**Mean nearest-neighbour distance, band gap and lattice parameter b for a set of crystals of space group Amm2**

We calculated the mean nearest-neighbour distance, band gap and lattice parameter b of 7 crystals of space group Amm2 with revPBE in VASP and give the results in the table. Unlike the other columns, the mean atomic mass comes from the formula, not from the calculations.

| crystal | mean atomic mass (u) | mean nearest-neighbour distance (Å) | band gap (eV) | b (Å) |
|---|---|---|---|---|
| Si3SnC4 | 31.4 | 1.932 | 0.9 | 6.4864 |
| KScHf2O6 | 53.7 | 2.103 | 3.4 | 5.7404 |
| KYHf2O6 | 58.1 | 2.153 | 4.1 | 5.7870 |
| KLaHf2O6 | 63.1 | 2.199 | 3.6 | 5.8472 |
| SiGe7 | 67.1 | 2.483 | 0.0 | 8.1716 |
| KHf2BiO6 | 70.1 | 2.155 | 3.5 | 5.8481 |
| MgCd3Se4 | 84.7 | 2.668 | 0.9 | 8.7844 |

As a tendency, the crystals with the higher mean atomic masses are also those with the larger mean nearest-neighbour distances, with some exceptions. One case against the tendency: KHf2BiO6 has a mean atomic mass of 70.1 u and KLaHf2O6 one of 63.1 u, but the mean nearest-neighbour distance of KHf2BiO6 (2.155 Å) is smaller than that of KLaHf2O6 (2.199 Å).

As a rule, revPBE underestimates band gaps relative to measured values.